# Calculated substitution energy, density of states near the Fermi level and distance to the site's neighbours of point defects in crystals that contain silicon

For 10 point defects in crystals that contain silicon, the substitution energy, density of states near the Fermi level and distance to the site's neighbours were calculated with r2SCAN, using VASP 6.6.1, and the results are collected in the following table.

```
crystal     crystal structure                      defect  substitution energy (eV)  DOS within 0.4 eV of the Fermi level (states/eV per atom)  mean distance to neighbours (Å)
Si5C                     P2/m   B-doped, cell of 24 atoms                    -1.131                                                       0.14                             1.68
Co3NiSi8                Pm-3m  Ga-doped, cell of 24 atoms                     0.609                                                       0.30                             2.36
Zr3Ti2Si3            P6_3/mcm   W-doped, cell of 32 atoms                     0.700                                                       0.53                             2.69
Si                   I4_1/amd  Sb-doped, cell of 48 atoms                     0.724                                                       0.35                             2.80
TiSi                     Cmmm  Sb-doped, cell of 32 atoms                     0.951                                                       0.58                             2.88
Si4Ge2SnC3               P3m1  As-doped, cell of 30 atoms                     1.311                                                       0.17                             2.31
Si4GeC2                   R3m  Sn-doped, cell of 42 atoms                     1.892                                                       0.18                             2.45
YRh2Si2                I4/mmm  Au-doped, cell of 25 atoms                     1.903                                                       0.44                             2.51
YIr2Si2                I4/mmm  Sn-doped, cell of 25 atoms                     1.994                                                       0.30                             2.59
NiSi2                fluorite  Ta-doped, cell of 24 atoms                     3.082                                                       0.34                             2.52
```

Crystals with a larger distance to the site's neighbours tend, on the whole, to have a higher density of states near the Fermi level as well. One departure concerns Sn-doped YIr2Si2 and Au-doped YRh2Si2. With a distance to the site's neighbours of 2.59 Å, Sn-doped YIr2Si2 exceeds Au-doped YRh2Si2 (2.51 Å), while its density of states near the Fermi level, at 0.30 states/eV per atom, is lower than that of Au-doped YRh2Si2, at 0.44 states/eV per atom. Of the crystals listed, Sb-doped TiSi has the highest density of states near the Fermi level, at 0.58 states/eV per atom, and B-doped Si5C the lowest density of states near the Fermi level, at 0.14 states/eV per atom. The mean density of states near the Fermi level is 0.16 states/eV per atom among the 3 crystals that contain carbon and 0.41 states/eV per atom among those that do not.

All defects are taken to be neutral. Their energies are given for atoms exchanged with the pure elements.